I ran PBE calculations in Quantum ESPRESSO for 9 indium vacancies, and the table gives the maximum atomic spin moment and defect formation energy that came out of them.

| crystal | crystal structure | defect | max. spin moment of an atom (μB) | defect formation energy (eV) |
|---|---|---|---|---|
| ScInCdO4 | R3m | In vacancy, cell of 27 atoms | 0.470 | 8.11 |
| GaInO3 | R32 | In vacancy, cell of 39 atoms | 0.453 | 7.34 |
| AlGaIn3N5 | R3m | In vacancy (site 2 of 3), cell of 29 atoms | 0.545 | 5.56 |
| GaInN2 | P3m1 | In vacancy, −1% biaxial strain in the (0001) plane, cell of 35 atoms | 0.542 | 5.50 |
| AlGa2In3N6 | P3m1 | In vacancy (site 1 of 3), cell of 35 atoms | 0.548 | 5.47 |
| AlGaInN3 | P3m1 | In vacancy (site 2 of 2), cell of 35 atoms | 0.534 | 5.36 |
| CrInH2O4 | Pm | In vacancy, cell of 31 atoms | 1.946 | 3.33 |
| Al3InP4 | Amm2 | In vacancy, cell of 31 atoms | 0.164 | 3.08 |
| In2TeC | R3m | In vacancy (3-fold site), cell of 27 atoms | 0.527 | 3.07 |

The maximum atomic spin moment and the defect formation energy do not appear to be related in any clear way here. The maximum atomic spin moment ranges from 0.164 μB for the In vacancy in Al3InP4 to 1.946 μB for the In vacancy in CrInH2O4. Of the crystals in the table, 3 contain oxygen. Their mean maximum atomic spin moment is 0.956 μB, while the others average 0.477 μB. A similar maximum atomic spin moment does not guarantee a similar defect formation energy. The In vacancy in AlGaInN3 has 0.534 μB and the In vacancy in In2TeC has 0.527 μB, but their defect formation energies are 5.36 eV and 3.07 eV.

I treat the defects as neutral and give their energies for exchange of atoms with the pure elements.